### Results for point defects in crystals that contain platinum: defect formation energy and gap between filled and empty levels

For each of 6 point defects in crystals that contain platinum, we calculated the defect formation energy and gap between filled and empty levels with rev-vdW-DF2, using Quantum ESPRESSO, and the results are collected in the table below.

```
crystal,crystal structure,defect,defect formation energy (eV),gap between filled and empty levels (eV)
HfPtSe2S2,Pm,"S-on-Se antisite (next to 1 Hf and 2 Pt), cell of 24 atoms",-0.33,0.55
PtSnS4,P3m1,"Pt vacancy, cell of 23 atoms",3.69,0.27
PdPtSe2S2,P-1,"Se-on-Pt antisite (site 2 of 2), cell of 24 atoms",1.61,0.23
PtSn2Se2S4,P-3m1,"Pt vacancy, cell of 35 atoms",3.69,0.10
PtSnSe2S2,P3m1,"Sn-on-S antisite (next to 3 Sn), cell of 24 atoms",1.66,0.00
PtSn2Se5S,P3m1,"Se-on-Sn antisite (site 1 of 2), cell of 36 atoms",1.47,0.00
```

There is no obvious tendency connecting gap between filled and empty levels and defect formation energy in this table, so one cannot be used to guess the other.

Each defect here is neutral, and its energy is counted for atoms exchanged with the pure elements.